# Crystals of space group C2 that contain palladium: transverse speed of sound, lattice parameter c and longitudinal speed of sound

For 8 crystals of space group C2 that contain palladium, the transverse speed of sound, lattice parameter c and longitudinal speed of sound were calculated with MACE-MPA-0 in MACE and collected in the table below.

| crystal | transverse speed of sound (km/s) | c (Å) | longitudinal speed of sound (km/s) |
|---|---|---|---|
| AuPdSn4Bi4 | 1.002 | 6.6709 | 2.0 |
| AuPdSn6Bi2 | 1.037 | 6.5678 | 2.6 |
| AuPd5C2 | 1.614 | 5.5869 | 3.8 |
| Pd5PtC2 | 1.706 | 5.6524 | 4.1 |
| Cu4PdSn | 1.890 | 5.1217 | 4.2 |
| CoPd5C2 | 1.849 | 5.6687 | 4.3 |
| FeNi2Pd2Pt | 2.594 | 4.5571 | 5.0 |
| CoNi3Pd2 | 2.585 | 4.9535 | 5.3 |

At the two ends of the range of lattice parameter c stood AuPdSn4Bi4 with 6.6709 Å and FeNi2Pd2Pt with 4.5571 Å. A higher transverse speed of sound tended to go with a smaller lattice parameter c in this table.

An example that did not follow was CoPd5C2 against AuPd5C2. The transverse speed of sound was 1.849 km/s for CoPd5C2 and 1.614 km/s for AuPd5C2, yet the lattice parameter c of CoPd5C2 (5.6687 Å) was larger than that of AuPd5C2 (5.5869 Å). The mean lattice parameter c was 6.2752 Å for the 3 crystals that contain gold and 5.1907 Å for the rest.

Calculations of this kind do not show whether a crystal can be made, and some of the crystals here exist only on paper.